Calculated values of distance to the site's neighbours and change in volume per atom for 12 point defects in crystals that contain molybdenum follow. All runs used PET-OMat-S+D3(BJ) in UPET 0.3.1.

```
crystal,crystal structure,defect,mean distance to neighbours (Å),change in volume (%)
WMoSe3S,P3m1,"V-doped, cell of 24 atoms",2.423,-0.769
Mo2SeS3,Cm,12.5% Ta,2.472,0.618
MoSe2,P6_3/mmc,"Si-doped, cell of 24 atoms",2.508,-1.317
WMoTe2S2,P3m1,25% Cl,2.545,0.738
WMoSe4,P-6m2,"Nb-doped, −1.2% biaxial strain in the (0001) plane, cell of 24 atoms",2.558,-0.040
MoTeSe,P-6m2,"As-doped, cell of 24 atoms",2.574,-0.714
WMoS4,P-3m1,"Bi-doped, cell of 48 atoms",2.658,2.193
WMoTeSe3,P3m1,16.7% In,2.698,2.034
SrMoO4,I4_1/a,"K-doped, cell of 48 atoms",2.713,1.098
WMo2Se3S3,Cm,"Sb-doped, cell of 27 atoms",2.750,0.573
Mo2TeSe3,P3m1,"Bi-doped, cell of 24 atoms",2.805,4.673
WMoSe2S2,P3m1,"Bi-doped, +1.5% biaxial strain in the (0001) plane, cell of 24 atoms",2.852,2.316
```

The distance to the site's neighbours is largest for Bi-doped WMoSe2S2 (2.852 Å) and smallest for V-doped WMoSe3S (2.423 Å). Distance to the site's neighbours and change in volume per atom mostly rise together here. As-doped MoTeSe runs against this: its distance to the site's neighbours is larger than that of Mo2SeS3 with 12.5% Ta (2.574 Å against 2.472 Å), but its change in volume per atom is smaller (−0.714 % against 0.618 %).